### Crystals of three elements compared by minimum optical phonon frequency, formation energy, band gap and effective hole mass

Unnamed-code calculations with PBEsol give the minimum optical phonon frequency, formation energy, band gap and effective hole mass of the 10 crystals of three elements listed here.

| crystal | min. optical phonon at Γ (cm⁻¹) | formation energy (eV/atom) | band gap (eV) | hole mass (mₑ) |
|---|---|---|---|---|
| Al5Sb4As (R3m) | 37.5 | -0.1616 | 0.419 | 0.2 |
| CdPbTe2 (Pmc2_1) | 12.0 | -0.2455 | 0.632 | 0.4 |
| Al5InAs6 (Pmm2) | 50.3 | -0.3905 | 1.168 | 0.4 |
| Al7As6P (R3m) | 40.6 | -0.4541 | 1.289 | 0.3 |
| BaCaH4 (Pmn2_1) | 65.2 | -0.5440 | 2.127 | 1.1 |
| RbInS2 (I4/mcm) | 62.9 | -0.9457 | 2.152 | 0.7 |
| MgSnO3 (R-3) | 152.8 | -2.1604 | 2.737 | 1.9 |
| CeSO (half-Heusler) | 135.3 | -2.1803 | 1.186 | 1.2 |
| Ca3MnO4 (P4/mmm) | -119.9 | -2.5542 | 0.295 | 0.9 |
| Hf3N2O3 (Cmcm) | 86.9 | -2.7582 | 3.209 | 0.9 |

Crystals with a higher minimum optical phonon frequency mostly have a larger band gap as well. One departure: CeSO exceeds RbInS2 in minimum optical phonon frequency (135.3 cm⁻¹ against 62.9 cm⁻¹), while its band gap of 1.186 eV is smaller than the 2.152 eV of RbInS2. Extremes of band gap: Hf3N2O3 at 3.209 eV and Ca3MnO4 at 0.295 eV. The table reports imaginary phonon frequencies as negative values. Any such value means the structure is not stable in this form.